## Crystals that contain silver: mean nearest-neighbour distance and density

Below are 11 crystals that contain silver. Their mean nearest-neighbour distance and density come from calculations with PBEsol in VASP. The column with the mean atomic mass needs no calculation. The formula is enough to find it.

```
crystal          structure  mean atomic mass (u)  mean nearest-neighbour distance (Å)  density (g/cm³)
GaAgSe2             Pmn2_1                  83.9                               2.4182            5.654
Ag2SnBr4Cl2         I4/mmm                  80.6                               2.6950            5.181
Zr4Ag4Si3Ge5          I4mm                  77.7                               2.7022            7.505
Li4AlAgSn2            C2/m                  50.0                               2.7524            4.381
ScGaAgPt             F-43m                 104.4                               2.7621           10.688
Ca6Ag6As5P             P-6                  71.8                               2.7744            5.850
Al3AgSn                 Cm                  61.5                               2.8076            5.498
Ag6Mo                Fm-3m                 106.2                               2.8434            9.489
MgAgBi        half-Heusler                 113.7                               2.8725            7.762
Mg4Tl3Ag             Im-3m                 102.3                               3.0520            7.761
AgPb             CsCl type                 157.5                               3.0975           11.434
```

AgPb has the highest density in the table, at 11.434 g/cm³. Li4AlAgSn2 has the lowest density, at 4.381 g/cm³. In most cases, a higher density goes with a higher mean atomic mass. There may be exceptions. Zr4Ag4Si3Ge5 and GaAgSe2 go against this trend. The density of Zr4Ag4Si3Ge5 is higher (7.505 g/cm³ against 5.654 g/cm³). But its mean atomic mass is lower (77.7 u against 83.9 u). GaAgSe2 is less dense than Zr4Ag4Si3Ge5 even with heavier atoms. Its volume per atom is larger. It is 24.634 Å³ for GaAgSe2 and 17.200 Å³ for Zr4Ag4Si3Ge5. The same happens with ScGaAgPt and MgAgBi. ScGaAgPt has a higher density than MgAgBi, 10.688 g/cm³ compared with 7.762 g/cm³. Its mean atomic mass is lower, though: 104.4 u compared with 113.7 u. Heavier atoms do not make MgAgBi denser than ScGaAgPt. Its atoms take up more room, with 24.327 Å³ per atom against 16.222 Å³. So its density is lower.